## Computed volume per atom, band gap and density of crystals of space group R3m

We calculated volume per atom, band gap and density for 9 crystals of space group R3m. The method was r2SCAN, and the program was the unnamed code. No calculation was needed for the mean atomic mass. The formula gives it.

| crystal | volume per atom (Å³) | band gap (eV) | density (g/cm³) | mean atomic mass (u) |
|---|---|---|---|---|
| CaTiO3 | 11.6 | 2.75 | 3.90 | 27.2 |
| InPbAsSe | 33.7 | 0.56 | 5.86 | 119.0 |
| Al2GaIn2Sb5 | 31.6 | 0.24 | 5.06 | 96.2 |
| Hf6TaC4N3 | 12.0 | 0.00 | 13.30 | 95.9 |
| MgBe3Te2S2 | 20.6 | 2.09 | 3.74 | 46.3 |
| Hg5Te3Se2 | 33.1 | 0.00 | 7.74 | 154.4 |
| CoNi3Ag4 | 14.1 | 0.00 | 9.81 | 83.3 |
| Si4PbC5 | 11.7 | 0.54 | 5.37 | 38.0 |
| Si7Ge3Sn4 | 24.5 | 0.00 | 4.30 | 63.5 |

Crystals with a higher mean atomic mass mostly have a larger volume per atom as well. Hf6TaC4N3 and MgBe3Te2S2 go against the tendency. The mean atomic mass is higher for Hf6TaC4N3, at 95.9 u against 46.3 u. Its volume per atom is still smaller, at 12.0 Å³ against 20.6 Å³. InPbAsSe has the largest volume per atom in the table, at 33.7 Å³. CaTiO3 has the smallest, at 11.6 Å³.